Calculated with revPBE in SIESTA, the maximum gap near the Fermi level and maximum atomic spin moment of 10 point defects in crystals that contain oxygen are collected in the table below. Before these calculations, all structures were relaxed with PBEsol.

| crystal | crystal structure | defect | max. gap near the Fermi level (eV) | max. spin moment of an atom (μB) |
|---|---|---|---|---|
| MgNb2O6 | P-42_1m | Ir-doped, cell of 36 atoms | 0.912 | 0.973 |
| TaSbO5 | Pm | N-doped, cell of 28 atoms | 1.334 | 0.810 |
| Zr3HfO8 | Amm2 | Nb-doped, cell of 24 atoms | 3.357 | 0.750 |
| SrTiO3 | cubic perovskite | 8.33% N | 1.307 | 0.589 |
| NaHO | P2_1/m | 25% F, +0.75% biaxial strain in the (010) plane | 2.601 | 0.575 |
| V2AlAuO7 | C2 | W-doped, cell of 33 atoms | 1.508 | 0.379 |
| MgZnO2 | P-4m2 | Mg vacancy, cell of 31 atoms | 2.095 | 0.340 |
| LuBO3 | R-3c | 25% Zn | 3.675 | 0.287 |
| LaSc2BiO6 | R3 | Sc vacancy (site 2 of 2), cell of 29 atoms | 2.680 | 0.163 |
| LiNbO3 | R-3 | Li vacancy, cell of 39 atoms | 3.875 | 0.077 |

- Of all entries, the Li vacancy in LiNbO3 shows the largest maximum gap near the Fermi level and Ir-doped MgNb2O6 the smallest, with 3.875 eV and 0.912 eV respectively.
- Where the maximum gap near the Fermi level is larger, the maximum atomic spin moment is usually smaller.
- An exception is Nb-doped Zr3HfO8 against W-doped V2AlAuO7: Nb-doped Zr3HfO8 has the larger maximum gap near the Fermi level of the two (3.357 eV against 1.508 eV), yet its maximum atomic spin moment of 0.750 μB is larger than that of W-doped V2AlAuO7 (0.379 μB).